**Mean nearest-neighbour distance, formation energy and density of states near the Fermi level of crystals of four elements**

The mean nearest-neighbour distance, formation energy and density of states near the Fermi level given here for 11 crystals of four elements were obtained by calculation, with PBE+D3(BJ) as the method and VASP as the code. While the other values are calculated, the mean atomic mass is simply obtained from the chemical formula.

| crystal | mean nearest-neighbour distance (Å) | formation energy (eV/atom) | DOS within 0.2 eV of the Fermi level (states/eV per atom) | mean atomic mass (u) |
|---|---|---|---|---|
| NbSbP2I2 (P-6m2) | 2.7511 | 0.1189 | 0.7 | 88 |
| BiSbI4Cl4 (Pmmm) | 2.7355 | -0.6552 | 0.6 | 98 |
| ScNbI2N2 (P-6m2) | 2.2784 | -0.5999 | 0.6 | 70 |
| TiTaSe2S2 (P3m1) | 2.4869 | -1.0575 | 0.5 | 75 |
| NbWSeS3 (P3m1) | 2.4567 | -0.9545 | 0.5 | 75 |
| VRhGe2Te6 (R3) | 2.5952 | -0.1763 | 0.4 | 106 |
| InAu2HgSn (P-6m2) | 2.8146 | -0.1005 | 0.4 | 166 |
| HfNbVS6 (P3m1) | 2.4536 | -1.2146 | 0.4 | 57 |
| ZrSn2Te3Se3 (P3m1) | 2.8026 | -0.5047 | 0.4 | 105 |
| Ni2Ru3Si3Ge2 (Cmmm) | 2.4606 | -0.4715 | 0.3 | 65 |
| LuTaSe2S2 (Pm) | 2.5231 | -1.2649 | 0.1 | 96 |

Looking at the mean nearest-neighbour distance column, InAu2HgSn stands at the top with 2.8146 Å, whereas ScNbI2N2, at 2.2784 Å, has the smallest mean nearest-neighbour distance of the table. Across the table, crystals with a higher mean atomic mass mostly have a larger mean nearest-neighbour distance as well, although the link is not strict. A counterexample appears with VRhGe2Te6 and NbSbP2I2: with 106 u against 88 u, VRhGe2Te6 has the higher mean atomic mass, and still its mean nearest-neighbour distance is smaller, at 2.5952 Å compared with 2.7511 Å.